Here I report calculated minimum direct gap, ionisation energy and electron affinity for 13 films that contain selenium. All values come from r2SCAN calculations carried out in VASP.

| crystal | crystal structure | film | minimum direct gap (eV) | ionisation energy (eV) | electron affinity (eV) |
|---|---|---|---|---|---|
| ZrSeS(110) | Imma | 10.7 Å | 0.88 | 6.019 | 5.151 |
| Ge4SnTe4Se(11-20) | R3m | 6.3 Å | 0.95 | 5.093 | 4.284 |
| Cu2GeSe3(100) | Imm2 | 4.0 Å | 0.82 | 4.900 | 4.080 |
| HgSe(11-20) | wurtzite | 4.4 Å | 1.67 | 5.674 | 4.006 |
| Pb2SeS(100) | Pmn2_1 | 6.4 Å | 1.29 | 4.702 | 3.808 |
| ZnPbSeS(10-10) | P6_3mc | 3.4 Å | 2.03 | 5.430 | 3.666 |
| SnPbSe2(11-20) | R-3m | 8.7 Å | 1.20 | 4.686 | 3.522 |
| Sn4PbSe5(110) | I4/mmm | 6.0 Å | 1.06 | 4.240 | 3.185 |
| SrMgSe2(110) | P4/mmm | 14.8 Å | 1.57 | 4.635 | 3.060 |
| Pb5Se2S3(11-20) | R-3m | 4.2 Å | 1.95 | 4.947 | 3.005 |
| Ca3SeS2(11-20) | P-6m2 | 4.0 Å | 3.27 | 5.481 | 2.210 |
| BaSe(110) | rock salt | 6.9 Å | 1.45 | 3.651 | 2.205 |
| Li2Se(111) | antifluorite | 10.3 Å | 3.81 | 4.811 | 1.000 |

Crystals with a larger minimum direct gap tend to have a smaller electron affinity. An exception is found for HgSe(11-20) and Sn4PbSe5(110): the minimum direct gap of HgSe(11-20) is larger (1.67 eV against 1.06 eV), yet its electron affinity is larger (4.006 eV against 3.185 eV). ZnPbSeS(10-10) is a further exception: its minimum direct gap is larger than that of BaSe(110) (2.03 eV against 1.45 eV), yet its electron affinity is larger than that of BaSe(110) (3.666 eV against 2.205 eV). Li2Se(111) shows the largest minimum direct gap in the table, 3.81 eV, while Cu2GeSe3(100) shows the smallest, 0.82 eV. The mean minimum direct gap is 1.07 eV for the 3 crystals that contain tin and 1.87 eV for those that do not.